Shown below are 13 point defects in crystals that contain gallium with their gap between filled and empty levels and maximum atomic spin moment. All values were calculated with PBE using GPAW. The geometries come from an earlier relaxation with PBEsol.

| crystal | crystal structure | defect | gap between filled and empty levels (eV) | max. spin moment of an atom (μB) |
|---|---|---|---|---|
| Ga3InO6 | Cm | 16.7% N | 0.90 | 0.295 |
| AlGa2N3 | I-4m2 | Ga vacancy, cell of 29 atoms | 0.55 | 0.233 |
| GaAlN2 | C222 | Al vacancy, −1.5% biaxial strain in the (110) plane, cell of 31 atoms | 0.48 | 0.225 |
| Ga3InN4 | P3m1 | Fe-doped, cell of 32 atoms | 0.32 | 3.658 |
| ScGa2InO6 | R3 | 16.7% N | 0.30 | 0.281 |
| AlGa5N6 | Cm | Ga vacancy (site 4 of 5), cell of 35 atoms | 0.10 | 0.238 |
| AlGaIn2O6 | Cm | In vacancy (6-fold site), cell of 29 atoms | 0.06 | 0.358 |
| GaInN2 | P3m1 | In vacancy (site 1 of 2), +2.4% biaxial strain in the (0001) plane, cell of 31 atoms | 0.00 | 0.245 |
| AlGaInP3 | Imm2 | In vacancy, cell of 29 atoms | 0.00 | 0.098 |
| Al3GaO6 | R3 | Ti-doped, cell of 40 atoms | 0.00 | 0.779 |
| AlGaO3 | R-3 | Ga vacancy, cell of 39 atoms | 0.00 | 0.281 |
| Ga2InN3 | P6_3mc | In vacancy, cell of 35 atoms | 0.00 | 0.261 |
| ScAlGa2N4 | P-42m | Pb-doped, cell of 32 atoms | 0.00 | 0.120 |

There is no obvious connection here between the maximum atomic spin moment and the gap between filled and empty levels.